Crystals that contain oxygen: band gaps

For 7 crystals that contain oxygen, the band gaps were calculated with WC using FLEUR MaX-R8.1, and the results are given below. The crystal structures had been relaxed with PBE before these calculations. The mean atomic mass in the table is not a calculated result but follows directly from the formula.

```
crystal,structure,mean atomic mass (u),band gap (eV)
HgReO3,cubic perovskite,87,0.000
ScBiTeO2,I4mm,83,0.514
PbO2,rutile,80,0.000
BaTaO3,cubic perovskite,73,0.000
Ba2ZrO4,I4/mmm,61,3.028
BaCaYNbO6,F-43m,46,2.947
SiO2,fluorite,20,1.762
```

On average, the band gap is 1.992 eV for the 3 crystals that contain barium and 0.569 eV for the rest. As a tendency, the band gap decreases as the mean atomic mass increases, so crystals with a higher mean atomic mass mostly show a smaller band gap. ScBiTeO2 goes against this tendency: its mean atomic mass is higher than that of BaTaO3 (83 u against 73 u), yet its band gap is larger (0.514 eV against 0.000 eV).